This table gathers the ionisation energy and minimum direct gap of 10 films with (010) faces, all computed at the PBE level with VASP 6.6.1. The crystal structures used here had previously been relaxed with PBEsol.

```
crystal,crystal structure,film,ionisation energy (eV),minimum direct gap (eV)
SiGeO4(010),Cmmm,15.3 Å,7.7,2.359
Na2CdCl4(010),Pbam,5.9 Å,7.0,4.141
Au2O3(010),Fdd2,12.8 Å,6.5,0.295
ZnCdSe2(010),Cm,10.3 Å,5.7,1.649
Al2SiGeO7(010),Cm,3.9 Å,5.7,1.172
Al5InP6(010),Cm,5.9 Å,5.6,0.516
PdS2(010),Pbca,5.6 Å,5.5,0.828
Al4GaAs5(010),Imm2,10.1 Å,5.2,1.423
HfO2(010),P2_1/c,7.8 Å,3.7,1.825
ZrO2(010),P2_1/c,10.4 Å,3.6,1.962
```

The spread in minimum direct gap is bounded by Au2O3(010), at 0.295 eV, and Na2CdCl4(010), at 4.141 eV. The minimum direct gap does not appear to follow the ionisation energy in any recognisable way here.